Films with (0001) faces: ionisation energy and minimum direct gap

For 20 films with (0001) faces, the ionisation energy and minimum direct gap were calculated with HSE06@PBE using GPAW 26.7.0, and the results are collected in the table below. The crystal structures used in these calculations had previously been relaxed with PBEsol.

```
crystal         crystal structure                    film  ionisation energy (eV)  minimum direct gap (eV)
CaZn2Sb2(0001)                  –  8 Å, Zn at the surface                    5.37                     0.90
Rb3Sb(0001)              P6_3/mmc                  11.1 Å                    2.44                     0.94
SiSn(0001)               P6_3/mmc        13.8 Å, H-capped                    4.81                     1.04
K3Sb(0001)               P6_3/mmc                   5.3 Å                    2.63                     1.04
Sr3GaN3(0001)              P6_3/m                  13.4 Å                    4.17                     1.70
SiGe(0001)                   R-3m        12.8 Å, H-capped                    4.90                     1.79
CaMg2Sb2(0001)              P-3m1                   7.5 Å                    4.31                     2.31
Sn3N4(0001)                P6_3/m                   3.4 Å                    6.92                     2.42
Si(0001)                 P6_3/mmc         6.3 Å, H-capped                    5.10                     2.49
Bi2O3(0001)                  R-3c                   4.6 Å                    5.27                     2.86
Ga3NO3(0001)               P6_3/m                   6.2 Å                    7.29                     3.01
SnO2(0001)                 P3_221                  10.4 Å                    8.70                     3.34
Si3N4(0001)                P6_3/m                   5.8 Å                    7.07                     3.73
Si5S2O8(0001)                   –   9 Å, S at the surface                    7.98                     4.23
Si7S2O12(0001)                  –  13 Å, S at the surface                    7.98                     4.29
MgSnO3(0001)                  R-3                  18.8 Å                    7.45                     4.62
GeO2(0001)                 P3_221                  19.0 Å                    9.76                     5.41
SiO2(0001)                 P3_121                   5.5 Å                    9.65                     5.44
LiNbO3(0001)                  R-3                  14.2 Å                    7.91                     5.94
CO2(0001)                       –   8 Å, O at the surface                   10.64                     7.75
```

The minimum direct gap and the ionisation energy tend to increase together: crystals with a larger minimum direct gap mostly show a higher ionisation energy. Compared with CaZn2Sb2(0001), CaMg2Sb2(0001) has the larger minimum direct gap (2.31 eV against 0.90 eV) and nevertheless the lower ionisation energy (4.31 eV against 5.37 eV), contrary to the tendency.